The table below collects the calculated transverse speed of sound, Poisson's ratio, mean nearest-neighbour distance and shear modulus of 10 crystals that contain lanthanum, obtained with PBEsol in the unnamed code.

| crystal | transverse speed of sound (km/s) | Poisson's ratio | mean nearest-neighbour distance (Å) | shear modulus (GPa) |
|---|---|---|---|---|
| LaN (wurtzite) | 1.82 | 0.40 | 2.4209 | 19.9 |
| La3YO6 (Pm) | 2.42 | 0.36 | 2.3297 | 38.1 |
| LaYSi2O7 (C2) | 3.22 | 0.34 | 1.7558 | 45.4 |
| La2O3 (P-4m2) | 2.55 | 0.32 | 2.3938 | 38.9 |
| KLaHfO4 (P4/nmm) | 2.61 | 0.30 | 2.1592 | 44.0 |
| La4Se3S (Pm-3m) | 2.42 | 0.30 | 2.9847 | 37.7 |
| LaMg2 (cubic Laves) | 2.21 | 0.29 | 3.2464 | 18.5 |
| LaLu (WC type) | 1.44 | 0.28 | 3.5142 | 17.5 |
| LaSc7 (P-6m2) | 2.70 | 0.27 | 3.2272 | 27.6 |
| LaYAl6 (P-6m2) | 3.34 | 0.24 | 2.8477 | 44.1 |

Of the crystals listed, LaLu has the largest mean nearest-neighbour distance, 3.5142 Å, and LaYSi2O7 the smallest, 1.7558 Å. Where the mean nearest-neighbour distance is larger, the shear modulus is usually lower. For LaYAl6, the mean nearest-neighbour distance of 2.8477 Å exceeds the 2.3297 Å of La3YO6, yet its shear modulus is higher, 44.1 GPa against 38.1 GPa, contrary to the trend. For LaN and La2O3, the mean nearest-neighbour distance is close (2.4209 Å and 2.3938 Å), whereas the shear modulus is not (19.9 GPa and 38.9 GPa).